**Crystals of space group P4mm: calculated formation energy, mean nearest-neighbour distance, density of states near the Fermi level and density**

This table collects PBEsol results for the formation energy, mean nearest-neighbour distance, density of states near the Fermi level and density of 10 crystals of space group P4mm. I performed the calculations with VASP 6.6.1.

```
crystal      formation energy (eV/atom)  mean nearest-neighbour distance (Å)  DOS within 0.2 eV of the Fermi level (states/eV per atom)  density (g/cm³)
Ti2Ta2Co5Ni                       −0.22                                 2.52                                                       1.11            10.63
Nb3Mo3C4                          −0.34                                 2.09                                                       0.47             8.47
Ni3Pd2Pt3                          0.00                                 2.57                                                       1.59            15.22
TaCo3Ru3W                         −0.12                                 2.58                                                       0.89            13.69
Al5Ni2IrRu2                       −0.73                                 2.52                                                       0.45             8.47
Fe3NiPdPt                          0.03                                 2.48                                                       1.04            11.48
WMoSi2Ge2                         −0.31                                 2.62                                                       0.15             9.45
TiTaCo3Ru3                        −0.21                                 2.56                                                       1.17            11.59
AlGaNiPd                          −0.64                                 2.52                                                       0.37             8.37
NbAlCoCu                          −0.27                                 2.50                                                       0.62             7.73
```

The density of states near the Fermi level ranges from 0.15 states/eV per atom for WMoSi2Ge2 to 1.59 states/eV per atom for Ni3Pd2Pt3. I observe a tendency for the formation energy to increase along with the density of states near the Fermi level, with some exceptions. An exception is found for Ti2Ta2Co5Ni and TaCo3Ru3W: the density of states near the Fermi level of Ti2Ta2Co5Ni is higher (1.11 states/eV per atom against 0.89 states/eV per atom), yet its formation energy is lower (−0.22 eV/atom against −0.12 eV/atom). The 3 crystals that contain aluminium have a mean density of states near the Fermi level of 0.48 states/eV per atom, against 0.92 states/eV per atom for the rest.